### Calculated elastic constant C13 and elastic constant C44 for crystals of space group P-6m2

The elastic constant C13 and elastic constant C44 of 13 crystals of space group P-6m2 follow. They were calculated with UPET 0.3.1, using PET-OMat-S.

| crystal | C13 (GPa) | C44 (GPa) |
|---|---|---|
| Rb4CuAsBr3 | 3.6 | 1 |
| KHfAsCl2 | 15.6 | 14 |
| Mn6GaSn | 36.0 | 51 |
| Y2MgSiS6 | 41.6 | 21 |
| Nd2GaAu2Bi | 43.6 | 33 |
| MgTaHg6 | 49.9 | 15 |
| TiZnIn2N4 | 72.8 | 56 |
| MgHfCu2O4 | 95.8 | 26 |
| Cu6PtRh | 112.0 | 43 |
| Co2NiRu | 114.4 | 89 |
| Pt4SiGe | 146.8 | 49 |
| ZnCo6P4 | 146.9 | 75 |
| Ta2MoCN2 | 193.9 | 168 |

Of all entries, Ta2MoCN2 has the highest elastic constant C13: 193.9 GPa. At the other end is Rb4CuAsBr3, with 3.6 GPa. The elastic constant C13 and the elastic constant C44 tend to rise together. A higher elastic constant C13 usually comes with a higher elastic constant C44. An exception: MgHfCu2O4 has a higher elastic constant C13 than Mn6GaSn (95.8 GPa against 36.0 GPa). Its elastic constant C44 is lower all the same (26 GPa against 51 GPa).